We calculated the formation energy, band gap and effective hole mass of 12 crystals of three elements. The method was r2SCAN+D3(BJ). The program was VASP 6.6.1. The results are collected in the table below.

| crystal | structure | formation energy (eV/atom) | band gap (eV) | hole mass (mₑ) |
|---|---|---|---|---|
| Hf3Se5S | Cm | −1.62 | 0.890 | 0.28 |
| In2TeSe | C2/m | −0.52 | 0.887 | 0.30 |
| ZrHfS4 | P3m1 | −1.88 | 1.265 | 0.82 |
| HfSeS | P2_1/m | −1.73 | 1.044 | 0.32 |
| Bi5Sb3Se12 | Pm | −0.37 | 1.104 | 1.35 |
| ZnSnO2 | P4/nmm | −1.34 | 1.481 | 0.60 |
| SnPBr | P3m1 | −0.28 | 0.900 | 0.62 |
| H8SeC13 | P2/c | 0.01 | 2.479 | 4.47 |
| MgAl2O4 | spinel | −3.36 | 6.320 | 2.66 |
| Al2TeSe | P3m1 | −0.58 | 1.331 | 0.44 |
| W4Te3Se5 | Cm | −0.40 | 1.007 | 0.98 |
| BiSeCl | Pnma | −0.79 | 1.971 | 1.20 |

There is a tendency in the table. Crystals with a larger band gap generally show a larger effective hole mass. It holds for most crystals, but not necessarily for all. Take Al2TeSe and W4Te3Se5 as a counterexample. Their band gap values are 1.331 eV and 1.007 eV. Their effective hole mass values are 0.44 mₑ and 0.98 mₑ. So Al2TeSe has the larger band gap, but its effective hole mass is smaller. Let us start with the band gap. MgAl2O4 has the largest band gap in the table, at 6.320 eV. In2TeSe has the smallest, at 0.887 eV.